Below are the band gap and mean nearest-neighbour distance of 13 sheets that contain indium. The values are results of r2SCAN calculations carried out with the unnamed code.

```
crystal,band gap (eV),mean nearest-neighbour distance (Å)
In2SnTe4,0.00,2.979
InGeSbTe4,0.00,2.929
InSbTe2Se,0.47,2.901
In3BiTe4Se2,0.72,2.829
AlIn5Te6,1.92,2.766
AlGaIn10Te12,1.79,2.764
Ga2In2Te3Se,1.85,2.664
In6TeSe3S2,1.96,2.620
Al3Ga2InTe6,2.07,2.608
Al2GaIn3Se6,2.23,2.547
InCl3,4.58,2.537
Nb2InTlSe4S4,0.00,2.471
InClO,3.37,2.269
```

Separating the 9 crystals that contain tellurium from the others gives mean band gaps of 1.20 eV and 2.54 eV, respectively. A larger band gap usually goes together with a smaller mean nearest-neighbour distance in this table. The trend is broken by AlIn5Te6 and Nb2InTlSe4S4. With 1.92 eV, AlIn5Te6 has a larger band gap than Nb2InTlSe4S4 with 0.00 eV, but the mean nearest-neighbour distance of AlIn5Te6 (2.766 Å) is larger than that of Nb2InTlSe4S4 (2.471 Å).